The table below gives calculated Debye temperature, shear modulus, elastic constant C12 and Fermi velocity for 10 crystals that contain hafnium, obtained with PBEsol as implemented in the unnamed plane-wave code.

```
crystal	elastic Debye temperature (K)	shear modulus (GPa)	C12 (GPa)	mean Fermi velocity (×10⁵ m/s)
HfTiB2 (P4/mmm)	472	89.6	185.6	6.15
ZrHfSiGe (P4/mmm)	308	48.9	144.3	4.07
ZrHfN2 (R3m)	428	83.2	143.3	6.36
HfTiAsC (P4/mmm)	465	104.8	134.9	5.45
HfCu (CsCl type)	201	28.0	129.6	2.86
HfWSi (P3m1)	224	36.9	117.8	3.56
Hf2CO (P-3m1)	452	130.4	114.4	4.11
YHfN2 (R-3m)	581	164.6	108.8	8.96
LaHfN2 (R-3m)	481	126.7	88.3	7.21
Hf2GaC (R-3m)	382	97.4	70.0	6.10
```

YHfN2 has the highest Debye temperature of all entries, at 581 K. At the other end is HfCu, with 201 K. Sorting the table by Fermi velocity shows that the Debye temperature is mostly higher where the Fermi velocity is higher, though not in every case. ZrHfN2 and HfTiAsC go against this tendency. The Fermi velocity of ZrHfN2 is higher (6.36 ×10⁵ m/s compared with 5.45 ×10⁵ m/s), but its Debye temperature, at 428 K, is lower than the 465 K of HfTiAsC.